A worked example: distance to the site's neighbours, change in volume per atom and substitution energy in antimony-doped crystals that contain selenium

Here we look at 9 antimony-doped crystals that contain selenium. For each one, the distance to the site's neighbours, change in volume per atom and substitution energy were computed with PET-OMat-S, using UPET 0.3.1, and the results are collected in the table.

```
crystal	crystal structure	defect	mean distance to neighbours (Å)	change in volume (%)	substitution energy (eV)
NaPt2Se3	P6_3mc	Sb-doped, cell of 24 atoms	2.63	1.2	0.84
Cr2CuSe4	spinel	Sb-doped, cell of 28 atoms	2.67	5.6	0.96
Sn3Te2Se	P-3m1	Sb-doped, −0.75% biaxial strain in the (0001) plane, cell of 24 atoms	3.06	0.2	1.03
Zn6TeSeS4	P3m1	Sb-doped, cell of 48 atoms	2.58	-0.4	1.13
Hg2SeS	P3m1	Sb-doped, cell of 36 atoms	2.74	1.1	1.20
CdPbTeSe	R3m	Sb-doped, +3% biaxial strain in the (0001) plane, cell of 28 atoms	3.18	0.8	1.22
ZnSe	wurtzite	Sb-doped, +2% biaxial strain in the (0001) plane, cell of 36 atoms	2.56	0.9	2.08
Zn4CdSe4S	R3m	Sb-doped, cell of 30 atoms	2.78	2.8	2.32
Mg6SeS5	P3m1	Sb-doped, cell of 48 atoms	2.74	1.1	3.38
```

It is worth checking whether substitution energy and change in volume per atom are related. In this table they show no clear connection. Splitting the table helps here. Crystals that contain tellurium, 3 in all, average 0.2 % in change in volume per atom, and the rest average 2.1 %. Of all the crystals listed, Sb-doped Cr2CuSe4 has the largest change in volume per atom and Sb-doped Zn6TeSeS4 the smallest change in volume per atom, with 5.6 % and −0.4 %. All defects are taken as neutral. Their energies refer to atoms exchanged with the pure elements.